**Point defects in crystals that contain oxygen: maximum gap near the Fermi level and maximum atomic spin moment**

What follows is a table of maximum gap near the Fermi level and maximum atomic spin moment for 9 point defects in crystals that contain oxygen, computed with PBE+D3 in SIESTA 5.4.2. For the crystal structures, a relaxation with another method, PBE, was done first.

```json
[
  {"crystal": "Al3GaO6", "crystal structure": "R-3", "defect": "Ge-doped, cell of 40 atoms", "max. gap near the Fermi level (eV)": 2.98, "max. spin moment of an atom (μB)": 0.29},
  {"crystal": "MgZnO2", "crystal structure": "Pmc2_1", "defect": "Mg vacancy, cell of 31 atoms", "max. gap near the Fermi level (eV)": 2.06, "max. spin moment of an atom (μB)": 0.35},
  {"crystal": "Al3InO6", "crystal structure": "R3", "defect": "Al vacancy (site 1 of 3), cell of 39 atoms", "max. gap near the Fermi level (eV)": 3.39, "max. spin moment of an atom (μB)": 0.36},
  {"crystal": "Sr2MgB2O6", "crystal structure": "C2/m", "defect": "25% Ge", "max. gap near the Fermi level (eV)": 2.25, "max. spin moment of an atom (μB)": 0.36},
  {"crystal": "MgGaInO4", "crystal structure": "R3m", "defect": "Mg vacancy, cell of 27 atoms", "max. gap near the Fermi level (eV)": 1.46, "max. spin moment of an atom (μB)": 0.48},
  {"crystal": "GaIn3O6", "crystal structure": "R3", "defect": "In vacancy (site 2 of 3), cell of 39 atoms", "max. gap near the Fermi level (eV)": 0.74, "max. spin moment of an atom (μB)": 0.52},
  {"crystal": "Al2O3", "crystal structure": "C2/m", "defect": "Al vacancy (6-fold site), cell of 29 atoms", "max. gap near the Fermi level (eV)": 4.53, "max. spin moment of an atom (μB)": 0.54},
  {"crystal": "La2O3", "crystal structure": "P-3m1", "defect": "As-doped, cell of 30 atoms", "max. gap near the Fermi level (eV)": 2.54, "max. spin moment of an atom (μB)": 0.65},
  {"crystal": "SiGeO4", "crystal structure": "C2", "defect": "12.5% N", "max. gap near the Fermi level (eV)": 1.77, "max. spin moment of an atom (μB)": 0.69}
]
```

The maximum gap near the Fermi level ranges from 0.74 eV for the In vacancy in GaIn3O6 up to 4.53 eV for the Al vacancy in Al2O3. If you sort the crystals by maximum gap near the Fermi level, the maximum atomic spin moment jumps around without any clear trend. If you separate out the 3 crystals that contain aluminium, their mean maximum gap near the Fermi level is 3.63 eV, compared with 1.80 eV for the rest.